### Density and lattice parameter a of crystals of the CsCl type that contain antimony

Here are 6 crystals of the CsCl type that contain antimony together with their density and lattice parameter a. These values are calculated, not measured: the method is PBEsol, and the program is SIESTA. The mean atomic mass listed here follows from the formula and does not depend on the calculations.

| crystal | density (g/cm³) | a (Å) | mean atomic mass (u) |
|---|---|---|---|
| BSb | 6.81 | 3.1849 | 66 |
| GeSb | 7.05 | 3.5767 | 97 |
| SbAs | 7.11 | 3.5809 | 98 |
| InSb | 7.37 | 3.7632 | 118 |
| SnSb | 7.42 | 3.7760 | 120 |
| BiSb | 9.46 | 3.8717 | 165 |

Of all the crystals listed, BiSb has the highest density, 9.46 g/cm³, while BSb has the lowest, 6.81 g/cm³. You can check that ordering the rows by lattice parameter a gives the very same sequence as ordering them by density.